Formation energy, mean nearest-neighbour distance, density and density of states near the Fermi level of crystals of space group Imm2: calculated values

The following table holds the formation energy, mean nearest-neighbour distance, density and density of states near the Fermi level of 18 crystals of space group Imm2. The values come from calculations in VASP 6.6.1 with LDA.

| crystal | formation energy (eV/atom) | mean nearest-neighbour distance (Å) | density (g/cm³) | DOS within 0.2 eV of the Fermi level (states/eV per atom) |
|---|---|---|---|---|
| Zr3MoN2 | -1.291 | 2.130 | 7.5 | 0.553 |
| CoNiPtSi6 | -0.541 | 2.316 | 6.6 | 0.154 |
| BaSrCuO3 | -2.335 | 2.127 | 6.1 | 0.115 |
| CsLuFeO3 | -1.969 | 2.053 | 8.0 | 0.605 |
| Si2Ge2SnC | 0.179 | 2.101 | 4.9 | 0.021 |
| Si2GeSn2 | 0.128 | 2.493 | 4.7 | 0.081 |
| SrCaTa2O6 | -3.265 | 2.095 | 7.9 | 0.269 |
| GeSn | 0.049 | 2.597 | 5.6 | 0.092 |
| SrCaCuO3 | -2.496 | 2.057 | 5.2 | 0.115 |
| Al2GaAsN2 | -0.887 | 1.993 | 4.7 | 0.136 |
| CoNiRuSi6 | -0.495 | 2.308 | 5.4 | 0.338 |
| CoNiIrSi6 | -0.563 | 2.311 | 6.6 | 0.257 |
| Hf4Ta3 | 0.181 | 2.819 | 15.5 | 1.292 |
| Ti3MoN2 | -1.379 | 1.998 | 6.2 | 0.662 |
| GeSn4C | 0.604 | 2.466 | 6.2 | 0.307 |
| Hf4Nb3 | 0.162 | 2.760 | 12.3 | 1.319 |
| Ge9Sn | 0.017 | 2.464 | 5.4 | 0.032 |
| SrCuPbO3 | -1.779 | 2.106 | 8.0 | 0.123 |

Across the table, the density of states near the Fermi level mostly increases with the density. The tendency does not hold for SrCuPbO3 compared with CoNiRuSi6. Although the density of SrCuPbO3 is higher, at 8.0 g/cm³ against 5.4 g/cm³, its density of states near the Fermi level of 0.123 states/eV per atom is lower than the 0.338 states/eV per atom of CoNiRuSi6. Of all entries, Hf4Nb3 has the highest density of states near the Fermi level (1.319 states/eV per atom) and Si2Ge2SnC the lowest density of states near the Fermi level (0.021 states/eV per atom). For the 5 crystals that contain germanium, the mean density of states near the Fermi level is 0.107 states/eV per atom. The remaining entries average 0.457 states/eV per atom. The density of BaSrCuO3, 6.1 g/cm³, is close to that of Ti3MoN2, 6.2 g/cm³. Their densities of states near the Fermi level differ clearly: 0.115 states/eV per atom against 0.662 states/eV per atom.